# Computed longitudinal speed of sound, shear modulus and transverse speed of sound of selected crystals of space group Cm

The table below gives the longitudinal speed of sound, shear modulus and transverse speed of sound of 10 crystals of space group Cm. All values were calculated with PET-OMat-S in UPET.

\begin{tabular}{lrrr}
\hline
crystal & longitudinal speed of sound (km/s) & shear modulus (GPa) & transverse speed of sound (km/s) \\
\hline
Ti3CrCN3 & 9.2 & 155.99 & 5.4 \\
Si5Ge7 & 5.8 & 50.95 & 3.6 \\
Si7Ge3SnC & 6.1 & 45.54 & 3.5 \\
LuScC3N6 & 6.4 & 51.15 & 3.4 \\
Ge3C & 5.4 & 54.00 & 3.1 \\
Al2Ga3SbAs3P & 5.0 & 37.54 & 2.9 \\
NbPdW2Si5 & 5.6 & 73.77 & 2.9 \\
TaNb2Co3 & 4.7 & 33.44 & 1.8 \\
Zn3CdHgTe5 & 3.3 & 18.03 & 1.7 \\
Mg3CdTe4 & 3.5 & 12.32 & 1.7 \\
\hline
\end{tabular}

The highest longitudinal speed of sound in the table belongs to Ti3CrCN3, at 9.2 km/s. The lowest belongs to Zn3CdHgTe5, at 3.3 km/s. As a rule, the longitudinal speed of sound is higher where the transverse speed of sound is higher, though the rule is not strict.

One exception is Si5Ge7. Its transverse speed of sound is higher than that of LuScC3N6 (3.6 km/s against 3.4 km/s), and still its longitudinal speed of sound, at 5.8 km/s, is lower than that of LuScC3N6, at 6.4 km/s. Averaged over the 4 crystals that contain carbon, the longitudinal speed of sound is 6.8 km/s. The remaining crystals give a mean of 4.7 km/s. Calculations of this kind do not show whether all of these crystals can be made, and some of them exist only on paper.